We calculated the lattice parameters a of 9 crystals with the fluorite structure with RPBE, running the calculations in VASP. The table gathers the results. The mean atomic mass in the table is not a result of the calculations. It follows directly from the chemical formula.

<table>
<tr><th>crystal</th><th>mean atomic mass (u)</th><th>a (Å)</th></tr>
<tr><td>CaF2</td><td>26.02</td><td>5.61</td></tr>
<tr><td>NiSi2</td><td>38.29</td><td>5.48</td></tr>
<tr><td>RhO2</td><td>44.97</td><td>4.95</td></tr>
<tr><td>CdF2</td><td>50.14</td><td>5.58</td></tr>
<tr><td>SnO2</td><td>50.24</td><td>5.19</td></tr>
<tr><td>BaF2</td><td>58.44</td><td>6.39</td></tr>
<tr><td>HfO2</td><td>70.16</td><td>5.11</td></tr>
<tr><td>PbO2</td><td>79.73</td><td>5.46</td></tr>
<tr><td>MoAs2</td><td>81.93</td><td>6.17</td></tr>
</table>

It is worth checking whether lattice parameter a and mean atomic mass are related. In this table they show no clear connection. CaF2 and CdF2 have nearly the same lattice parameter a, 5.61 Å and 5.58 Å, but clearly different mean atomic mass: 26.02 u against 50.14 u. Start by finding the ends of the range. BaF2 has the largest lattice parameter a in the table, 6.39 Å, and RhO2 has the smallest lattice parameter a, 4.95 Å. The 4 crystals that contain oxygen have a mean lattice parameter a of 5.18 Å. For the others the mean is 5.85 Å.